The values in this table are calculated bulk modulus, longitudinal speed of sound and Poisson's ratio for 15 crystals of space group Pmm2, obtained with PBEsol as implemented in VASP 6.6.1.

| crystal | bulk modulus (GPa) | longitudinal speed of sound (km/s) | Poisson's ratio |
|---|---|---|---|
| NiPdSiGe | 163 | 5.188 | 0.38 |
| Hg4TeSe3 | 49 | 2.903 | 0.37 |
| Cd4TeSeS2 | 53 | 3.705 | 0.37 |
| Mg3HgSe2S2 | 53 | 4.244 | 0.37 |
| GaCu6Sb | 134 | 4.659 | 0.34 |
| ZnHgTeSe | 51 | 3.291 | 0.34 |
| Hf3Zn | 107 | 3.550 | 0.33 |
| YCuTeO | 79 | 4.458 | 0.33 |
| GaIn3Sb4 | 45 | 3.602 | 0.29 |
| GaIn3As4 | 58 | 4.177 | 0.29 |
| BaZr2PbO6 | 145 | 5.830 | 0.29 |
| GaIn3P4 | 70 | 5.043 | 0.28 |
| Al2Ga2BiSb3 | 49 | 3.953 | 0.27 |
| ScCuTeS | 59 | 4.505 | 0.24 |
| BPC2 | 261 | 13.551 | 0.12 |

BPC2 has the highest longitudinal speed of sound, 13.551 km/s, while Hg4TeSe3 has the lowest, 2.903 km/s. The longitudinal speed of sound and the bulk modulus tend to rise together: a higher longitudinal speed of sound usually goes with a higher bulk modulus. Compare Mg3HgSe2S2 and Hf3Zn: the longitudinal speed of sound is 4.244 km/s for Mg3HgSe2S2 and 3.550 km/s for Hf3Zn, while the bulk modulus is 53 GPa and 107 GPa. So the crystal with the higher longitudinal speed of sound here has the lower bulk modulus. Going down the group gives a longitudinal speed of sound that falls throughout: GaIn3P4 5.043 km/s, GaIn3As4 4.177 km/s, GaIn3Sb4 3.602 km/s.